Using MACE at the MACE-MPA-0 level, the mean nearest-neighbour distance and density were obtained for 9 crystals that contain germanium. They are listed below. Unlike the other columns, the mean atomic mass comes directly from the formula.

```
crystal                    mean atomic mass (u)  mean nearest-neighbour distance (Å)  density (g/cm³)
ScMn6Ge6 (P6/mmm)                         62.34                                 2.54            7.293
SiGe2SnO8 (P2/m)                          35.00                                 1.89            5.818
Ru4Si3Ge (R3)                             70.15                                 2.42            8.594
TiGeO3 (cubic perovskite)                 33.70                                 2.11            4.754
SiGe2P4 (P2_1/m)                          42.46                                 2.29            3.123
TiCoSiGe (Pmn2_1)                         51.88                                 2.42            6.359
YPtGe (half-Heusler)                     118.87                                 2.79            8.899
HfTaSi2Ge2 (C2)                           93.48                                 2.65            9.673
Si3GeO8 (Pmmm)                            23.74                                 1.80            4.641
```

Crystals with a higher mean atomic mass mostly have a higher density as well. Compare SiGe2P4 with TiGeO3: the mean atomic mass is 42.46 u and 33.70 u respectively, so SiGe2P4 has the higher mean atomic mass, yet its density is lower (3.123 g/cm³ against 4.754 g/cm³).

The heavier atoms of SiGe2P4 would by themselves raise its density, but each occupies 22.58 Å³ against 11.77 Å³ in TiGeO3, and this makes SiGe2P4 the less dense crystal. The 3 crystals that contain oxygen have a mean density of 5.071 g/cm³. The others average 7.324 g/cm³. The extremes of density are HfTaSi2Ge2 with 9.673 g/cm³ and SiGe2P4 with 3.123 g/cm³.